Crystals of space group P6_3/mmc that contain arsenic: formation energy, density of states near the Fermi level and mean nearest-neighbour distance

Using r2SCAN in VASP 6.6.1, the formation energy, density of states near the Fermi level and mean nearest-neighbour distance were calculated for 10 crystals of space group P6_3/mmc that contain arsenic, and these values make up the table below. The mean atomic mass in the table is not a result of the calculations, since it follows directly from the chemical formula.

| crystal | formation energy (eV/atom) | DOS within 0.2 eV of the Fermi level (states/eV per atom) | mean atomic mass (u) | mean nearest-neighbour distance (Å) |
|---|---|---|---|---|
| TaAs | 0.012 | 0.52 | 128 | 2.538 |
| BeInAs | -0.026 | 0.22 | 66 | 2.570 |
| NaCuAs | -0.298 | 0.65 | 54 | 2.601 |
| NaAuAs | -0.364 | 0.56 | 98 | 2.736 |
| Zr3As | -0.439 | 1.02 | 87 | 3.004 |
| Nb2GeAs | -0.448 | 0.52 | 83 | 2.593 |
| NbAs | -0.530 | 0.57 | 84 | 2.631 |
| Nb2SiAs | -0.543 | 0.40 | 72 | 2.552 |
| Nb2AsC | -0.791 | 0.33 | 68 | 2.342 |
| Nb2BAs | -0.805 | 0.29 | 68 | 2.386 |

The mean nearest-neighbour distance ranges from 2.342 Å for Nb2AsC, which has the smallest mean nearest-neighbour distance, up to 3.004 Å for Zr3As, which has the largest mean nearest-neighbour distance. In most cases, the crystals with a higher density of states near the Fermi level are also the ones whose mean nearest-neighbour distance is larger, so the two properties tend to rise together. An example that breaks the trend is TaAs, whose density of states near the Fermi level of 0.52 states/eV per atom is higher than the 0.22 states/eV per atom of BeInAs, but whose mean nearest-neighbour distance of 2.538 Å is smaller than the 2.570 Å of BeInAs.